# Comparing point defects in crystals that contain hafnium by gap between filled and empty levels and maximum atomic spin moment

Each of the 9 point defects in crystals that contain hafnium in this table comes with its gap between filled and empty levels and maximum atomic spin moment, as calculated with HSE03 in the unnamed code. Before these calculations, the structures had been relaxed with PBEsol.

| crystal | crystal structure | defect | gap between filled and empty levels (eV) | max. spin moment of an atom (μB) |
|---|---|---|---|---|
| Ba3ZrHf2O9 | P4/mmm | Fe-doped, cell of 30 atoms | 0.80 | 3.3 |
| MgHfTiO5 | Amm2 | Ta-doped, cell of 48 atoms | 0.52 | 0.5 |
| HfSiC2 | Cm | B-doped, cell of 32 atoms | 0.22 | 0.2 |
| Hf3N2O3 | Cmcm | Nb-doped, cell of 32 atoms | 1.25 | 0.5 |
| Hf2TiO6 | C222 | 25% Ag | 0.37 | 0.3 |
| HfTi3O8 | Cm | O vacancy (site 1 of 8), cell of 35 atoms | 0.00 | 0.4 |
| ZrHfTi2O8 | Pm | La-doped, cell of 48 atoms | 1.28 | 0.7 |
| ZrHfGe2O8 | I-4 | Ga-doped, cell of 24 atoms | 0.00 | 0.1 |
| ZrHf2Sn3N8 | P1 | Sn vacancy (site 3 of 3), cell of 27 atoms | 0.59 | 0.6 |

There is a clear tendency here for a larger gap between filled and empty levels to come with a larger maximum atomic spin moment. B-doped HfSiC2 and the O vacancy in HfTi3O8 go against this trend. B-doped HfSiC2 has the larger gap between filled and empty levels (0.22 eV against 0.00 eV), yet its maximum atomic spin moment is smaller, at 0.2 μB against 0.4 μB.